Each row gives the surface energy, electron affinity and ionisation energy of one of 9 films with (010) faces, as calculated with PBEsol in GPAW 26.7.0.

| crystal | crystal structure | film | surface energy (J/m²) | electron affinity (eV) | ionisation energy (eV) |
|---|---|---|---|---|---|
| BaS2(010) | C2/c | 7.0 Å | 0.668 | 2.2 | 3.4 |
| Cd2TeSe(010) | Pmn2_1 | 8.9 Å | 0.273 | 4.1 | 5.4 |
| ZnCd2Te2Se(010) | Imm2 | 8.8 Å | 0.303 | 4.1 | 5.2 |
| SiGeO4(010) | Pc | 10.2 Å | 1.249 | 4.4 | 8.0 |
| SrF2(010) | Pnma | 7.5 Å | 0.576 | 1.1 | 7.3 |
| PdSeS(010) | Pca2_1 | 11.7 Å | 0.604 | 4.4 | 4.5 |
| AlInB2Sb4(010) | Cm | 10.1 Å | 0.380 | 4.5 | 4.5 |
| NaLiY2Se4(010) | C2/m | 6.1 Å | 0.902 | 3.3 | 4.4 |
| Ge4SnTe3Se2(010) | Cm | 8.2 Å | 0.317 | 4.1 | 4.7 |

In this table, ionisation energy and surface energy show no clear relation. For the 3 crystals that contain tellurium, the mean surface energy is 0.298 J/m², against 0.730 J/m² for the others.